Calculations with PET-OMat-S, carried out in UPET 0.3.1, provided the elastic constant C11, elastic constant C13, Debye temperature and density of the 10 crystals of two elements given in the table.

\begin{tabular}{lrrrr}
\hline
crystal & C11 (GPa) & C13 (GPa) & elastic Debye temperature (K) & density (g/cm³) \\
\hline
In2Pt (I4/mcm) & 124 & 65.3 & 181.0 & 11.1 \\
RhPb (NiAs type) & 127 & 85.2 & 208.6 & 12.1 \\
HfAl (P4/mmm) & 178 & 74.0 & 300.1 & 9.1 \\
Al7Ag (R-3m) & 110 & 57.9 & 353.9 & 3.7 \\
FeCo3 (P-3m1) & 239 & 55.8 & 374.3 & 8.7 \\
CoCu2 (P-3m1) & 274 & 86.1 & 389.3 & 9.0 \\
Co3Cu (P4/mmm) & 309 & 138.9 & 445.1 & 9.0 \\
Co6Cu (P-3m1) & 293 & 83.1 & 453.3 & 9.0 \\
CoNi3 (R-3m) & 358 & 103.9 & 492.4 & 9.1 \\
Cr2Al (I4/mmm) & 221 & 56.8 & 586.6 & 5.6 \\
\hline
\end{tabular}

The Debye temperature is highest for Cr2Al (586.6 K) and lowest for In2Pt (181.0 K). In general, a higher elastic constant C11 is accompanied by a higher Debye temperature. This trend is not followed by Co3Cu and Cr2Al. For Co3Cu, the elastic constant C11 is 309 GPa and the Debye temperature is 445.1 K, while for Cr2Al they are 221 GPa and 586.6 K. Thus the elastic constant C11 of Co3Cu is higher, but its Debye temperature is lower.